Sheets that contain titanium and their work function and mean nearest-neighbour distance

The table below lists work function and mean nearest-neighbour distance for 15 sheets that contain titanium, all calculated with LDA in VASP.

| crystal | form | work function (eV) | mean nearest-neighbour distance (Å) |
|---|---|---|---|
| TiSnS4 | single layer | 6.4 | 2.441 |
| TiSnSeS3 | single layer | 6.1 | 2.457 |
| TiS2 | single layer | 5.9 | 2.385 |
| TiSnSe4 | single layer | 5.9 | 2.564 |
| TiWSe4 | single layer | 5.7 | 2.511 |
| TiSnSe3S | single layer | 5.7 | 2.504 |
| TiSeS | single layer | 5.6 | 2.422 |
| TiSe2 | 2 layers | 5.6 | 2.513 |
| ZrTiSe4 | single layer | 5.6 | 2.556 |
| TiReSe4 | single layer | 5.5 | 2.490 |
| Zr2TiSe6 | single layer | 5.5 | 2.569 |
| TiTeSe | single layer | 5.4 | 2.577 |
| ZrTiSn2Te8 | single layer | 5.2 | 2.792 |
| TiTe2 | single layer | 5.0 | 2.725 |
| TiBr3 | single layer | 5.0 | 2.527 |

The 3 crystals that contain tellurium have a mean work function of 5.2 eV. The others average 5.7 eV. Crystals with a larger work function tend to have a smaller mean nearest-neighbour distance. Compared with TiReSe4, TiSnSe4 has a larger work function, 5.9 eV against 5.5 eV. Even so, its mean nearest-neighbour distance of 2.564 Å is larger than that of TiReSe4, 2.490 Å. Also at odds with the tendency is Zr2TiSe6 relative to TiBr3. Its work function (5.5 eV) is larger than that of TiBr3 (5.0 eV), and still its mean nearest-neighbour distance (2.569 Å) is larger than the value for TiBr3 (2.527 Å).